# Computed mean nearest-neighbour distance, ionisation energy and electron affinity for a set of films that contain cadmium

Listed below are 10 films that contain cadmium with their mean nearest-neighbour distance, ionisation energy and electron affinity, as obtained from PBEsol calculations in GPAW.

```
crystal,crystal structure,film,mean nearest-neighbour distance (Å),ionisation energy (eV),electron affinity (eV)
CdBiS2Cl(001),Pnma,6.3 Å,2.5940,5.4,4.389
CdPbF4(001),–,"8 Å, Cd at the surface",2.2648,7.2,3.611
MnZnCdTe3(010),Imm2,8.8 Å,2.6450,4.7,4.257
Cd2AsBr(11-20),P3m1,6.7 Å,2.5790,5.3,4.200
ZnCdSeS(11-20),P3m1,8.1 Å,2.3606,6.0,4.032
Cd2PCl(11-20),–,"9 Å, P at the surface",2.4841,5.4,4.473
Cd2PI(11-20),P3m1,6.5 Å,2.5516,5.4,3.862
CdHgS2(11-20),P3m1,6.2 Å,2.4690,5.9,4.275
CdS(110),zinc blende,8.3 Å,2.4642,6.0,4.339
CsCdBr3(10-10),P6_3/mmc,13.2 Å,2.9387,5.7,2.691
```

For most crystals in the table, a larger mean nearest-neighbour distance is accompanied by a lower ionisation energy. An exception to this tendency is CsCdBr3(10-10): its mean nearest-neighbour distance is larger than that of Cd2AsBr(11-20) (2.9387 Å against 2.5790 Å), yet its ionisation energy is higher (5.7 eV against 5.3 eV). Among the listed crystals, the ionisation energy of CdPbF4(001) is highest and that of MnZnCdTe3(010) is lowest, with 7.2 eV and 4.7 eV respectively.